Calculations with HSE06 in VASP 6.6.1 gave the electron affinity and band gap listed here. The table holds 11 sheets that contain chlorine. Before these calculations, the structures had been relaxed with PBE+D3(BJ).

```
crystal,form,electron affinity (eV),band gap (eV)
Bi2PICl2,2 layers,3.86,1.61
HfTiN2Cl2,single layer,4.79,2.20
Al2Cu2Bi2S3Cl8,single layer,4.64,2.33
ZrNCl,2 layers,4.40,2.86
InAgCl4,single layer,4.11,3.51
LiBiCl4,single layer,4.33,3.84
CuCl,single layer,2.74,4.10
InClO,single layer,4.58,4.14
CdCl2,"parallel, Cl over Cl",3.71,5.23
YScCl6,single layer,3.45,5.75
AlCl3,3 layers,2.08,6.69
```

The band gap ranges from 1.61 eV for Bi2PICl2 to 6.69 eV for AlCl3. There is a tendency here. A larger electron affinity mostly means a smaller band gap. The tendency does not hold for InClO and Bi2PICl2. The electron affinity is 4.58 eV for InClO and 3.86 eV for Bi2PICl2. The band gap is 4.14 eV for InClO and 1.61 eV for Bi2PICl2, so larger for InClO. Consider the 3 crystals that contain bismuth. On average their band gap is 2.59 eV. The remaining crystals average 4.31 eV.